For 10 crystals of space group P-6m2, the table gives band gap, volume per atom and density. The values come from SCAN calculations run in GPAW. The mean atomic mass is not a calculated result. It follows from the formula.

| crystal | band gap (eV) | volume per atom (Å³) | density (g/cm³) | mean atomic mass (u) |
|---|---|---|---|---|
| TiMoN2 | 0.0 | 9.803 | 7.3 | 43 |
| HfMoN2 | 0.0 | 10.822 | 11.6 | 76 |
| ZrMoN2 | 0.0 | 11.047 | 8.1 | 54 |
| LiInO2 | 1.0 | 12.239 | 5.2 | 38 |
| Zn3Ge3B2C2 | 0.0 | 12.808 | 6.0 | 46 |
| LuY2ScO6 | 3.5 | 13.970 | 5.9 | 49 |
| RuMoGe | 0.0 | 14.321 | 10.4 | 90 |
| Sc2BeP2S | 0.8 | 21.230 | 2.5 | 32 |
| SiGe | 0.5 | 21.287 | 3.9 | 50 |
| KZnP | 1.2 | 23.971 | 3.1 | 45 |

Crystals with a higher density mostly have a smaller band gap. LuY2ScO6 and Sc2BeP2S go against this: LuY2ScO6 has the higher density of the two (5.9 g/cm³ against 2.5 g/cm³), yet its band gap is larger, 3.5 eV against 0.8 eV.

The density is highest for HfMoN2 and lowest for Sc2BeP2S, at 11.6 g/cm³ and 2.5 g/cm³ respectively. Zn3Ge3B2C2 and LuY2ScO6 match closely in density (6.0 g/cm³, 5.9 g/cm³) and still differ clearly in band gap (0.0 eV, 3.5 eV). Along the series TiMoN2 7.3 g/cm³, ZrMoN2 8.1 g/cm³, HfMoN2 11.6 g/cm³, where one element moves down its group, the density rises at each step.